This table presents the transverse speed of sound, basal-plane phonon-limited resistivity at 300 K and Poisson's ratio of 12 crystals that contain cobalt. The values were computed with PBEsol using the unnamed code.

| crystal | transverse speed of sound (km/s) | basal-plane phonon-limited resistivity at 300 K (μΩ cm) | Poisson's ratio |
|---|---|---|---|
| TiAl5Co (P4/mmm) | 4.566 | 10.7 | 0.229 |
| TiAl2Co (P4/mmm) | 4.276 | 15.6 | 0.244 |
| Al3CoCu (P3m1) | 4.235 | 5.8 | 0.231 |
| ZrCo2Si2 (I4/mmm) | 4.213 | 17.4 | 0.252 |
| NbAl5Co4 (P4/mmm) | 4.204 | 10.4 | 0.247 |
| AlCo2Mo (P4/mmm) | 4.137 | 11.4 | 0.246 |
| Al5Co (I4/mcm) | 3.837 | 31.9 | 0.293 |
| TaCo6W (P-6m2) | 3.363 | 17.9 | 0.284 |
| Al3Co2Ag (P4/mmm) | 3.197 | 12.2 | 0.305 |
| TaAlCoRh (P4mm) | 3.018 | 21.2 | 0.300 |
| CoCu2Mo (P4mm) | 2.972 | 17.7 | 0.318 |
| TaAlCoPt (P4mm) | 2.806 | 16.5 | 0.293 |

Among the crystals in the table, Al5Co has the highest basal-plane phonon-limited resistivity at 300 K, at 31.9 μΩ cm, while Al3CoCu has the lowest, at 5.8 μΩ cm. As a rule, those crystals whose basal-plane phonon-limited resistivity at 300 K is higher also have a Poisson's ratio that is higher.

Not every crystal fits. TaCo6W has a higher basal-plane phonon-limited resistivity at 300 K than Al3Co2Ag (17.9 μΩ cm against 12.2 μΩ cm), but a lower Poisson's ratio (0.284 against 0.305). A similar basal-plane phonon-limited resistivity at 300 K does not imply a similar Poisson's ratio: ZrCo2Si2 and CoCu2Mo have basal-plane phonon-limited resistivities at 300 K of 17.4 μΩ cm and 17.7 μΩ cm but Poisson's ratios of 0.252 and 0.318.